For 16 crystals of space group Cm that contain lead, we calculated the formation energy and volume per atom with PBE in GPAW, and the results are gathered in the table below. The mean atomic mass is simply worked out from the formula, so it is not a result of the calculations.

| crystal | formation energy (eV/atom) | mean atomic mass (u) | volume per atom (Å³) |
|---|---|---|---|
| Cs4SnPbSe6 | -0.875 | 110.9 | 43.50 |
| BaSr3Pb4 | -0.574 | 153.6 | 38.65 |
| Cd5Pb3Te8 | -0.357 | 137.8 | 36.36 |
| Pb2TeSe | -0.432 | 155.2 | 33.75 |
| Si2Ge3Pb5 | 0.285 | 131.0 | 32.14 |
| CdPb3TeSe3 | -0.467 | 137.3 | 31.05 |
| GePb3TeSe3 | -0.419 | 132.3 | 30.70 |
| Pb2SeS | -0.503 | 131.4 | 29.67 |
| Sr2Pb2As3Cl3 | -1.082 | 92.1 | 29.28 |
| Ge3SnPb3C | 0.509 | 121.3 | 28.26 |
| Si3Ge8SnPb2 | 0.144 | 85.6 | 26.14 |
| Si3Ge8Sn2Pb | 0.105 | 79.3 | 25.80 |
| Si3Ge4Pb | 0.165 | 72.7 | 24.38 |
| Ge7Pb3C2 | 0.549 | 96.2 | 23.67 |
| ZrHfPb2O6 | -2.497 | 78.0 | 14.88 |
| Ba2SrTi4PbO12 | -2.881 | 47.6 | 13.05 |

There is a general tendency for the mean atomic mass to be higher in crystals whose volume per atom is larger. An exception appears with Cs4SnPbSe6 and CdPb3TeSe3. The mean atomic mass of Cs4SnPbSe6 is lower (110.9 u, against 137.3 u for CdPb3TeSe3), even though Cs4SnPbSe6 has the larger volume per atom (43.50 Å³, against 31.05 Å³). Cs4SnPbSe6 has the largest volume per atom of the table, 43.50 Å³. At the other end is Ba2SrTi4PbO12, with 13.05 Å³.